Here are 9 crystals that contain lithium. For each I give the minimum direct gap and effective hole mass as I calculated them at the RPBE level with GPAW 26.7.0. The structures themselves come from an earlier relaxation with PBE.

| crystal | minimum direct gap (eV) | hole mass (mₑ) |
|---|---|---|
| Li2TaNbO6 (R3) | 4.14 | 1.9 |
| LiGaS2 (R3m) | 0.82 | 0.9 |
| Li2Al2SiGe3O12 (P1) | 3.88 | 2.4 |
| NaLiTaNbO6 (R3) | 3.25 | 3.0 |
| Li2In2SiGe3O12 (P1) | 3.03 | 2.8 |
| Li2TaNbO6 (P4/m) | 2.42 | 1.8 |
| Li2TaNbSe6 (R3) | 0.86 | 0.6 |
| LiInS2 (R3m) | 0.80 | 0.8 |
| Li2TaNbS6 (R3) | 1.29 | 0.8 |

There is a loose tendency for crystals with a larger effective hole mass to have a larger minimum direct gap too. Compare NaLiTaNbO6 with Li2TaNbO6 (R3). The effective hole mass of NaLiTaNbO6 is 3.0 mₑ, that of Li2TaNbO6 (R3) 1.9 mₑ, but the minimum direct gap of NaLiTaNbO6, 3.25 eV, is smaller than that of Li2TaNbO6 (R3), 4.14 eV. For the 5 crystals that contain oxygen I get a mean minimum direct gap of 3.34 eV, against 0.94 eV for all the others.